Table of calculated formation energy, volume per atom and density of states near the Fermi level: crystals that contain barium

For 13 crystals that contain barium, the formation energy, volume per atom and density of states near the Fermi level were calculated with PBEsol, using VASP. The results are given in the table below.

| crystal | formation energy (eV/atom) | volume per atom (Å³) | DOS within 0.2 eV of the Fermi level (states/eV per atom) |
|---|---|---|---|
| BaSrCr2O6 (Fm-3m) | -2.4318 | 11.328 | 0.71 |
| BaZnCd2O4 (P4/mmm) | -1.1151 | 15.126 | 0.10 |
| Ba2AlPd2 (Fdd2) | -0.5700 | 25.964 | 0.68 |
| BaNi2BiAs (I4mm) | -0.4794 | 21.668 | 0.72 |
| BaSrTa2O6 (Amm2) | -2.8171 | 13.281 | 0.24 |
| Ba2Cu2AsP (P-6m2) | -0.7751 | 23.348 | 0.16 |
| BaInAg2 (R-3m) | -0.2591 | 27.906 | 0.62 |
| BaCd3O4 (Cmmm) | -1.2868 | 17.674 | 0.14 |
| BaYCuRuO5 (P4mm) | -2.0119 | 12.599 | 0.42 |
| Ba2CoNiTe4 (P4mm) | -0.8838 | 27.871 | 0.62 |
| BaHf3O6 (P4/mmm) | -2.8100 | 13.518 | 0.50 |
| BaSrMn2O5 (Pmmm) | -2.2641 | 12.794 | 0.14 |
| Ba2NiWSe6 (Fm-3m) | -0.8167 | 23.885 | 0.69 |

The volume per atom ranges from 11.328 Å³ for BaSrCr2O6 to 27.906 Å³ for BaInAg2. The formation energy and the volume per atom mostly move in the same direction. A crystal with a higher formation energy usually also has a larger volume per atom. Comparing BaNi2BiAs with Ba2CoNiTe4 shows an exception. The formation energy of BaNi2BiAs is higher (-0.4794 eV/atom against -0.8838 eV/atom), while its volume per atom is smaller (21.668 Å³ against 27.871 Å³). Taking the 7 crystals that contain oxygen as one group, their mean volume per atom is 13.760 Å³. The remaining crystals have a mean of 25.107 Å³.